## Table of minimum direct gap, ionisation energy, electron affinity and mean nearest-neighbour distance for films that contain calcium

Calculations with r2SCAN in the unnamed plane-wave code gave the minimum direct gap, ionisation energy, electron affinity and mean nearest-neighbour distance shown below for 18 films that contain calcium.

```
crystal             crystal structure                     film  minimum direct gap (eV)  ionisation energy (eV)  electron affinity (eV)  mean nearest-neighbour distance (Å)
BaSrCa2Sb2O(100)                 I4mm                    4.8 Å                      1.0                     2.4                     1.5                                 2.71
SrCaSb(100)                    I4/mmm                    4.8 Å                      0.6                     2.6                     2.1                                 3.21
Sr2Ca2BiSbO(100)                 I4mm                    9.5 Å                      0.3                     2.7                     2.4                                 2.73
Ca4P2O(100)                    I4/mmm                    4.5 Å                      1.4                     3.2                     1.8                                 2.53
CaMgGe(110)              half-Heusler                    4.8 Å                      0.9                     3.3                     2.5                                 2.78
CaCuP(11-20)                 P6_3/mmc                    4.0 Å                      1.2                     3.8                     2.7                                 2.40
BaCaCu2O3(100)                      –  13 Å, Ca at the surface                      1.9                     4.1                     2.3                                 1.96
Ca2PtO4(100)                     Pbam                    8.6 Å                      0.8                     4.3                     3.7                                 2.09
Ba6Sr5Ca4S15(100)                   –  11 Å, Ca at the surface                      2.0                     4.5                     2.5                                 2.92
CaMg2Sb2(10-11)                 P-3m1                    7.1 Å                      1.5                     5.1                     3.7                                 2.81
Ca6Pb4S5F10(11-20)                  –  10 Å, Pb at the surface                      2.6                     5.2                     2.6                                 2.38
CaRu2O6(11-20)                  P-31m                   10.4 Å                      0.3                     5.3                     5.1                                 1.91
CaSnO3(11-20)                     R-3                    8.3 Å                      2.7                     6.5                     3.8                                 2.07
Ca2BrCl3(11-20)                 P-6m2                    7.1 Å                      4.8                     6.6                     1.8                                 2.66
Ca6Zn4S5F10(11-20)                  –  10 Å, Zn at the surface                      3.1                     6.7                     3.7                                 2.16
CaClF(11-20)                 P6_3/mmc                    5.9 Å                      5.7                     6.9                     1.2                                 2.38
CaSb2O6(11-20)                  P-31m                    5.3 Å                      2.9                     7.2                     4.3                                 1.95
CaF2(111)                           –    9 Å, F at the surface                      7.8                     8.5                     0.9                                 2.34
```

Crystals with a higher ionisation energy mostly have a larger minimum direct gap as well. CaRu2O6(11-20) departs from the tendency relative to Ca4P2O(100): a higher ionisation energy (5.3 eV against 3.2 eV) with a smaller minimum direct gap (0.3 eV against 1.4 eV). Mean minimum direct gap: 4.8 eV for the 4 crystals that contain fluorine, 1.6 eV for the rest.